## Table of minimum direct gaps for crystals that contain sulfur

I have now computed minimum direct gaps for 9 crystals that contain sulfur with PBE, running FLEUR MaX-R8.1, and the results are collected in the following table. For the structures I used geometries previously relaxed with PBEsol. Unlike the other columns, the mean atomic mass needs no calculation beyond the formula.

```
crystal        mean atomic mass (u)  minimum direct gap (eV)
CuInS2 (R3m)                  60.62                     0.24
Zn2TeS (R3m)                  72.60                     0.35
ZnHgS2 (R3m)                  82.52                     0.46
CuBiS2 (Pnma)                 84.16                     0.69
Cd2SeS (R3m)                  83.96                     0.72
Zn2SO (Cm)                    44.70                     1.32
Zn5Se4S (R3m)                 67.48                     1.41
SiPbS3 (R3c)                  66.29                     1.44
AlBiS3 (R3c)                  66.43                     1.79
```

I see no clear relation between minimum direct gap and mean atomic mass in this table. Among these results, CuInS2 has the smallest minimum direct gap (0.24 eV) and AlBiS3 the largest minimum direct gap (1.79 eV).